# Table of volume per atom and density for crystals of three elements

The table below lists the volume per atom and density I have calculated so far for 9 crystals of three elements, using PBE in GPAW. Unlike the other columns, the mean atomic mass needs no calculation beyond the formula.

```
crystal    structure  volume per atom (Å³)  density (g/cm³)  mean atomic mass (u)
Ni2TeO6     P4_2/mnm                  10.2             6.17                  37.9
Zn4P2S        P4/mmm                  18.0             4.69                  50.8
NiCu4Ag           Cm                  12.8             9.10                  70.1
Ca2ZnPt         Amm2                  24.9             5.69                  85.2
ZrHf3Si4        Pmm2                  18.0             8.54                  92.4
In2Cu3Ag3       Pmm2                  16.8             9.19                  93.0
Lu2AgGe2      P4/mbm                  20.7             9.67                 120.6
Pb5TeS4         C2/m                  28.5             7.52                 129.2
Ta4AlTe8       F-43m                  27.1             8.34                 136.3
```

I find the largest volume per atom for Pb5TeS4, at 28.5 Å³, and the smallest volume per atom for Ni2TeO6, at 10.2 Å³. I see a general tendency for a higher mean atomic mass to go with a larger volume per atom. The trend does not hold for In2Cu3Ag3 and Ca2ZnPt. Although the mean atomic mass of In2Cu3Ag3 is higher (93.0 u compared with 85.2 u), its volume per atom of 16.8 Å³ is smaller than the 24.9 Å³ of Ca2ZnPt.